**Table of volume per atom and formation energy for crystals of three elements**

Calculations with PBEsol in VASP provide the volume per atom and formation energy of 12 crystals of three elements, which are given in the table below. The mean atomic mass is not a result of the calculations. It follows directly from the chemical formula.

| crystal | structure | mean atomic mass (u) | volume per atom (Å³) | formation energy (eV/atom) |
|---|---|---|---|---|
| ZrCoH3 | Cmcm | 30.6 | 7.628 | -0.51 |
| MnBe2Co | Heusler | 33.0 | 9.034 | -0.24 |
| Na3AsS3 | R3c | 34.3 | 21.609 | -0.85 |
| B2SbN | R3m | 39.3 | 11.859 | 0.69 |
| La2Nb2O9 | C2/m | 46.7 | 14.545 | -2.84 |
| Al2Cu5Ag | R-3m | 59.9 | 12.767 | -0.13 |
| AlNi6Pt | P4/mmm | 71.8 | 11.271 | -0.24 |
| Ta2VN3 | Immm | 75.8 | 9.928 | -1.12 |
| ScAl2Sb3 | P-6m2 | 77.4 | 23.666 | -0.24 |
| Nb5Pt3Si8 | Pm | 79.7 | 14.948 | -0.55 |
| Cu4AuSn | C2 | 95.0 | 13.992 | -0.03 |
| In2TeSe | Ima2 | 109.1 | 28.623 | -0.32 |

Sorting the crystals by formation energy gives no recognizable order in the volume per atom. The formation energy ranges from -2.84 eV/atom for La2Nb2O9 to 0.69 eV/atom for B2SbN.